I calculated elastic constant C33 and elastic constant C11 for 7 crystals that contain gallium with PET-OMat-S, using UPET 0.3.1. The results are collected in the table below.

```
crystal	C33 (GPa)	C11 (GPa)
AlGa2In3Sb6 (P3m1)	82.65	69
Ga5Sb4As (R3m)	98.00	90
Sc4GaN5 (R3m)	242.63	223
Al5Ga2InN8 (P-42m)	256.98	269
Al2GaIn3N6 (P31m)	304.84	247
GaCo2NiN (P4/mmm)	329.43	346
AlGa2BN4 (R3m)	493.27	276
```

- The largest value of elastic constant C33 in this set, 493.27 GPa, is that of AlGa2BN4. The smallest, 82.65 GPa, is that of AlGa2In3Sb6.
- In most cases I see a higher elastic constant C11 go along with a higher elastic constant C33.
- Al2GaIn3N6 and Al5Ga2InN8 are an exception. Al2GaIn3N6 has the higher elastic constant C33 (304.84 GPa against 256.98 GPa). Yet its elastic constant C11 is lower, at 247 GPa against 269 GPa.